Crystals that contain selenium: electronic permittivity, birefringence, band gap and maximum zone-centre phonon frequency without LO shift

Listed here are 6 crystals that contain selenium with their electronic permittivity, birefringence, band gap and maximum zone-centre phonon frequency without LO shift, calculated at the PBEsol level using the unnamed plane-wave code.

```
crystal    structure  electronic relative permittivity  birefringence, extraordinary less ordinary index  band gap (eV)  max. phonon at Γ, no LO shift (cm⁻¹)
GeSe2          I-42d                             8.171                                              0.10          1.345                                   289
MgSe        wurtzite                             4.754                                              0.03          2.518                                   288
Mg8Se3S5        P3m1                             4.396                                              0.00          2.575                                   404
Mg2SeS           R3m                             4.465                                              0.01          2.651                                   382
K3NaSe2O8      P-3m1                             2.558                                              0.02          3.820                                   904
Mg4Se3S        P-6m2                             5.057                                              0.18          2.172                                   285
```

As a tendency, the electronic permittivity and the maximum zone-centre phonon frequency without LO shift run in opposite directions: the crystals whose electronic permittivity is higher mostly have a maximum zone-centre phonon frequency without LO shift that is lower. GeSe2 does not fit this tendency: its electronic permittivity is higher than that of MgSe (8.171 against 4.754), yet its maximum zone-centre phonon frequency without LO shift is higher (289 cm⁻¹ against 288 cm⁻¹). The maximum zone-centre phonon frequency without LO shift ranges from 285 cm⁻¹ for Mg4Se3S to 904 cm⁻¹ for K3NaSe2O8.